## Calculated maximum gap near the Fermi level, distance to the site's neighbours and substitution energy for phosphorus-doped crystals

The table below lists the maximum gap near the Fermi level, distance to the site's neighbours and substitution energy of 6 phosphorus-doped crystals, all calculated with r2SCAN in the unnamed code.

```
crystal  crystal structure                     defect  max. gap near the Fermi level (eV)  mean distance to neighbours (Å)  substitution energy (eV)
PbSe             rock salt  P-doped, cell of 32 atoms                               0.475                           2.9560                     2.046
ZnHgS2                P3m1  P-doped, cell of 36 atoms                               0.490                           2.3977                     1.648
YGaO3               P6_3cm  P-doped, cell of 30 atoms                               0.819                           2.1621                     7.427
NaCrS2                R-3m  P-doped, cell of 28 atoms                               0.940                           2.3577                     2.530
ZnGa2O4             spinel  P-doped, cell of 28 atoms                               1.219                           2.2783                     6.843
MnCN2                 R-3m  P-doped, cell of 32 atoms                               1.455                           1.6138                     2.396
```

Of all the entries, P-doped PbSe comes out with the largest distance to the site's neighbours (2.9560 Å) and P-doped MnCN2 with the smallest distance to the site's neighbours (1.6138 Å). The distance to the site's neighbours and the maximum gap near the Fermi level run roughly against each other in this table, in that a larger distance to the site's neighbours usually comes with a smaller maximum gap near the Fermi level. Comparing P-doped NaCrS2 and P-doped YGaO3 shows an exception. The distance to the site's neighbours is larger for P-doped NaCrS2 (2.3577 Å) than for P-doped YGaO3 (2.1621 Å). The maximum gap near the Fermi level, however, is larger for P-doped NaCrS2 (0.940 eV) than for P-doped YGaO3 (0.819 eV). P-doped ZnHgS2 and P-doped NaCrS2 have almost the same distance to the site's neighbours (2.3977 Å and 2.3577 Å), but their maximum gap near the Fermi level differs clearly: 0.490 eV against 0.940 eV.